The table lists the lattice parameter a, effective hole mass and minimum direct gap of 12 crystals of space group P-4m2 that contain nitrogen, calculated with r2SCAN in VASP. The mean atomic mass is not a calculated result. It follows from the formula.

| crystal | mean atomic mass (u) | a (Å) | hole mass (mₑ) | minimum direct gap (eV) |
|---|---|---|---|---|
| AlB3N4 | 14.4 | 2.67 | 0.83 | 4.033 |
| GaBN2 | 27.1 | 2.82 | 0.53 | 3.942 |
| InBN2 | 38.4 | 2.93 | 0.34 | 1.121 |
| ScAl2Ga3N6 | 32.7 | 3.20 | 0.78 | 2.947 |
| ScGa5N6 | 39.8 | 3.23 | 0.68 | 2.318 |
| GaInN2 | 53.1 | 3.35 | 0.19 | 0.641 |
| YGaN2 | 46.7 | 3.47 | 1.41 | 2.124 |
| Al2PN | 24.7 | 3.48 | 0.49 | 2.146 |
| ScIn5N6 | 58.6 | 3.53 | 0.53 | 0.488 |
| RbTiCuN2 | 45.0 | 3.59 | 1.50 | 1.387 |
| KLiSnN2 | 38.6 | 3.70 | 1.78 | 1.029 |
| KMgScN2 | 27.3 | 3.91 | 1.70 | 2.764 |

Minimum direct gap ranges from 0.488 eV for ScIn5N6 to 4.033 eV for AlB3N4. On the whole, as mean atomic mass rises, minimum direct gap falls, with some departures.

An exception: ScAl2Ga3N6, with mean atomic mass 32.7 u, has a minimum direct gap of 2.947 eV, while Al2PN, with mean atomic mass 24.7 u, has 2.146 eV. So ScAl2Ga3N6 has the higher mean atomic mass, but its minimum direct gap is larger. YGaN2 and KLiSnN2 also break the trend. YGaN2 has the higher mean atomic mass, 46.7 u against 38.6 u, yet its minimum direct gap is larger than that of KLiSnN2, 2.124 eV against 1.029 eV. The mean minimum direct gap is 0.750 eV among the 3 crystals that contain indium and 2.521 eV among the rest.